Calculated elastic constant C12 and volume per atom of crystals of space group R3m that contain tin

This section collects elastic constant C12 and volume per atom for 16 crystals of space group R3m that contain tin. The values are results of PET-OMat-S calculations carried out with UPET.

\begin{tabular}{lrr}
\hline
crystal & C12 (GPa) & volume per atom (Å³) \\
\hline
NiCu2Ag3Sn2 & 134 & 16.74 \\
Ni4CuAgSn2 & 119 & 14.20 \\
Ge2SnN4 & 108 & 11.41 \\
Ni2Cu3AgSn2 & 104 & 14.67 \\
Ge2Sn3C9 & 102 & 12.14 \\
Cu3Ag3Sn2 & 83 & 17.23 \\
SnC4 & 83 & 9.45 \\
In3Pd3Sn2 & 76 & 22.43 \\
NiSnAs2 & 57 & 23.40 \\
Ni3Sn2PCl & 46 & 16.85 \\
Si9Sn & 40 & 21.73 \\
Si7Ge2Sn & 38 & 22.38 \\
Si2Ge7Sn & 30 & 24.27 \\
Si2Ge3Sn5 & 26 & 29.32 \\
Sn4SeS7 & 19 & 24.67 \\
SnSeS & 19 & 26.05 \\
\hline
\end{tabular}

The 4 crystals that contain copper have a mean elastic constant C12 of 110 GPa, the others one of 54 GPa. The elastic constant C12 and the volume per atom tend to move in opposite directions: a higher elastic constant C12 usually comes with a smaller volume per atom. Against this trend, NiCu2Ag3Sn2 has a higher elastic constant C12 than SnC4 (134 GPa versus 83 GPa), and still the volume per atom of NiCu2Ag3Sn2 is larger: 16.74 Å³ against 9.45 Å³.